# Crystals of space group P-43m and their density and volume per atom

So far, 8 crystals of space group P-43m have been calculated with MACE-MPA-0 in MACE, and their density and volume per atom are listed in the table. Unlike the other columns, the mean atomic mass comes from the formula and not from the calculations.

| crystal | mean atomic mass (u) | density (g/cm³) | volume per atom (Å³) |
|---|---|---|---|
| Ta3SiC4 | 77 | 10.0 | 12.889 |
| Ga3InSb4 | 101 | 5.4 | 31.364 |
| CsHfCu3Se4 | 91 | 5.1 | 29.401 |
| MgCd3S4 | 61 | 4.0 | 25.485 |
| NaSrIn3P4 | 64 | 3.8 | 28.351 |
| MnAgF4 | 40 | 3.6 | 18.362 |
| Al3BN4 | 18 | 3.2 | 9.451 |
| Si3P4 | 30 | 2.6 | 18.921 |

Where the mean atomic mass is higher, the volume per atom is usually larger too. For Ta3SiC4 and MgCd3S4, things go the other way: Ta3SiC4 leads in mean atomic mass with 77 u against 61 u, but its volume per atom is smaller, at 12.889 Å³ compared with 25.485 Å³. The largest volume per atom in the table belongs to Ga3InSb4, at 31.364 Å³, and the smallest to Al3BN4, at 9.451 Å³.